# On the volume per atom, formation energy and density of crystals that contain indium

For 19 crystals that contain indium, the volume per atom, formation energy and density were calculated with PBEsol using VASP, and the results are gathered in the following table. It should be kept in mind that the mean atomic mass is determined by the formula and is not an outcome of the calculations.

\begin{tabular}{lrrrrr}
\hline
crystal & structure & volume per atom (Å³) & formation energy (eV/atom) & density (g/cm³) & mean atomic mass (u) \\
\hline
Al5InP3N3 & P3m1 & 15.639 & -0.53 & 3.4 & 32.06 \\
ScAl2InN4 & P3m1 & 12.614 & -1.11 & 4.4 & 33.72 \\
Al3Ga2InAs6 & P1 & 23.636 & -0.35 & 4.6 & 65.40 \\
Al2InBSb3P & Amm2 & 24.859 & 0.06 & 4.8 & 71.98 \\
AlIn2B3N6 & Cm & 10.649 & -0.54 & 4.8 & 31.09 \\
AlIn3As3P & Pm & 26.039 & -0.26 & 5.0 & 78.40 \\
TiInP2 & P4/mmm & 17.998 & -0.38 & 5.2 & 56.16 \\
Y2ScInO6 & R3 & 13.095 & -3.14 & 5.5 & 43.36 \\
CaLaIn2 & I4/mmm & 28.435 & -0.54 & 6.0 & 102.16 \\
Ti3In & P6\_3/mmc & 17.420 & -0.17 & 6.2 & 64.61 \\
AlInO2 & R-3m & 11.571 & -2.07 & 6.2 & 43.45 \\
NbInO3 & R3m & 13.369 & -2.09 & 6.4 & 51.14 \\
Sr2InPd2 & C2/c & 24.913 & -0.64 & 6.7 & 100.58 \\
MnInH3 & R3m & 7.983 & 0.19 & 7.2 & 34.56 \\
GdInO3 & P-3m1 & 13.034 & -2.52 & 8.2 & 64.01 \\
Ga2In5Ag3Au2 & Cm & 20.276 & -0.02 & 9.8 & 119.26 \\
InAuSn & half-Heusler & 23.964 & -0.21 & 9.9 & 143.50 \\
In3Ni6CuAu2 & Pmm2 & 15.662 & 0.01 & 10.2 & 96.18 \\
InAu3Pd4 & P-3m1 & 18.839 & 0.17 & 12.5 & 141.43 \\
\hline
\end{tabular}

The largest volume per atom in the table is found for CaLaIn2, namely 28.435 Å³, and the smallest for MnInH3, namely 7.983 Å³. Looking across the table, the mean atomic mass is mostly higher where the volume per atom is larger, even if this does not hold for every pair of crystals.

An exception can be seen in AlIn3As3P compared with InAu3Pd4, since AlIn3As3P has a larger volume per atom (26.039 Å³ as opposed to 18.839 Å³) but a lower mean atomic mass (78.40 u as opposed to 141.43 u). A further exception is found for Al5InP3N3 and AlInO2. Of the two, Al5InP3N3 has the larger volume per atom (15.639 Å³ against 11.571 Å³), yet its mean atomic mass of 32.06 u is lower than the 43.45 u of AlInO2. Taken as a group, the 4 crystals that contain oxygen show a mean volume per atom of 12.767 Å³, compared with 19.262 Å³ for the others.